The table below lists the density and mean nearest-neighbour distance of 10 crystals of space group P3m1, calculated with PBEsol in SIESTA 5.4.2. Unlike the other columns, the mean atomic mass is derived from the formula rather than from the calculations.

| crystal | mean atomic mass (u) | density (g/cm³) | mean nearest-neighbour distance (Å) |
|---|---|---|---|
| TiAlCN | 25.22 | 3.802 | 2.01 |
| Zn4SeS3 | 54.58 | 4.446 | 2.35 |
| Si7Sn9 | 79.06 | 4.670 | 2.58 |
| AlGaInAs3 | 72.72 | 4.819 | 2.50 |
| Be2CdHgS4 | 57.41 | 5.022 | 2.23 |
| Al3In3As2N4 | 52.61 | 5.129 | 2.13 |
| GaIn3Sb2As2 | 100.94 | 5.496 | 2.67 |
| GaInSb2 | 107.02 | 5.536 | 2.71 |
| Zn5FeTe6 | 95.70 | 5.562 | 2.64 |
| CdSn2Te2Se | 114.00 | 6.643 | 3.01 |

Among these crystals, CdSn2Te2Se shows the highest density (6.643 g/cm³), while TiAlCN shows the lowest (3.802 g/cm³). A higher density tends to go with a higher mean atomic mass, although the relation is not strict.

Against this tendency, the mean atomic mass of Al3In3As2N4 is lower than that of Si7Sn9, 52.61 u as opposed to 79.06 u, even though Al3In3As2N4 has the higher density of the two (5.129 g/cm³ as opposed to 4.670 g/cm³). Despite heavier atoms, Si7Sn9 is less dense than Al3In3As2N4. Its volume per atom of 28.110 Å³, compared with 17.030 Å³ for Al3In3As2N4, accounts for this, since density is mean atomic mass over volume per atom. For the 3 crystals that contain aluminium, the mean density comes to 4.583 g/cm³, whereas the other crystals average 5.339 g/cm³.